**Crystals that contain zinc compared by minimum direct gaps**

Values of minimum direct gaps were computed with MGGAC in VASP 6.6.1 for 10 crystals that contain zinc. They are listed below. The calculations used crystal structures relaxed with HSE06. Unlike the other columns, the mean atomic mass is not calculated but taken from the formula.

| crystal | structure | minimum direct gap (eV) | mean atomic mass (u) |
|---|---|---|---|
| ZnAg2SiTe4 | I-4 | 1.9 | 102 |
| ZnGeO3 | R-3 | 3.7 | 37 |
| MgZn3Cd2S6 | P31m | 2.9 | 53 |
| ZnAg2GeSe2S2 | Fmm2 | 1.0 | 72 |
| ZnSnP2 | I-42d | 2.0 | 62 |
| ZnGeSe3 | R-3 | 1.1 | 75 |
| InGaZnO4 | R3m | 2.0 | 45 |
| ZnS | P6_3mc | 3.3 | 49 |
| ZnGeS3 | R-3 | 2.2 | 47 |
| V2Zn2O7 | C2/m | 3.1 | 31 |

Crystals with a larger minimum direct gap mostly have a lower mean atomic mass. The trend is broken by MgZn3Cd2S6 and InGaZnO4. With 2.9 eV, MgZn3Cd2S6 has a larger minimum direct gap than InGaZnO4 with 2.0 eV, but the mean atomic mass of MgZn3Cd2S6 (53 u) is higher than that of InGaZnO4 (45 u).